Listed here are 8 nitrogen-doped crystals that contain carbon with their change in volume per atom and distance to the site's neighbours, all calculated with PBEsol using VASP 6.6.1.

| crystal | crystal structure | defect | change in volume (%) | mean distance to neighbours (Å) |
|---|---|---|---|---|
| Ba2Ag2CS | P-6m2 | N-doped, cell of 24 atoms | 2.8 | 2.8880 |
| Al4CO4 | Cmc2_1 | N-doped, cell of 36 atoms | 0.5 | 1.8835 |
| SiSn5C6 | P31m | N-doped, cell of 36 atoms | 0.3 | 2.1665 |
| LiHC2O2 | P-1 | N-doped, cell of 36 atoms | 0.1 | 1.0255 |
| WC | WC type | N-doped, cell of 36 atoms | −0.2 | 2.1951 |
| ZrC | P6_3/mmc | N-doped, cell of 32 atoms | −0.6 | 2.2593 |
| Ca2Y2As2C | P-6m2 | N-doped, cell of 28 atoms | −1.0 | 2.4271 |
| Al2CS | R3m | N-doped, cell of 28 atoms | −1.7 | 1.9750 |

The distance to the site's neighbours ranges from 1.0255 Å for N-doped LiHC2O2 to 2.8880 Å for N-doped Ba2Ag2CS. There is no evident connection here between change in volume per atom and distance to the site's neighbours.